Table of formation energy and band gap for crystals that contain scandium

Calculations with PBEsol in VASP 6.6.1 give the formation energy and band gap of the 11 crystals that contain scandium listed below. The mean atomic mass in the table follows from the formula alone and needs no calculation.

```
crystal     structure  formation energy (eV/atom)  mean atomic mass (u)  band gap (eV)
Y2ScInN4         P2/m                      −1.392                  49.2          0.707
La2ScTaO7        Cmmm                      −3.254                  56.0          2.684
ScGaAgPt        F-43m                      −0.594                 104.4          0.000
ScHfGa2Mo2       Amm2                      −0.319                  92.5          0.000
LaScIn2O6       P-3m1                      −2.511                  51.0          1.853
ScZnGaC2        P-4m2                       0.553                  40.8          0.000
YSc2InN4         C2/m                      −1.435                  43.7          0.857
ScAlO3            R3c                      −3.359                  24.0          4.705
Sc4Ga3InN8       P2/m                      −1.016                  38.5          0.794
Ba2LiScO4      P4/mmm                      −2.749                  48.8          1.796
ScZnAu6            Cm                      −0.326                 161.5          0.000
```

A mean band gap of 2.760 eV holds for the 4 crystals that contain oxygen, against 0.337 eV for the rest. The band gap and the formation energy tend to move in opposite directions: a larger band gap usually comes with a lower formation energy. Compare LaScIn2O6 with Ba2LiScO4: a larger band gap for LaScIn2O6 (1.853 eV against 1.796 eV) comes with a higher formation energy (−2.511 eV/atom against −2.749 eV/atom).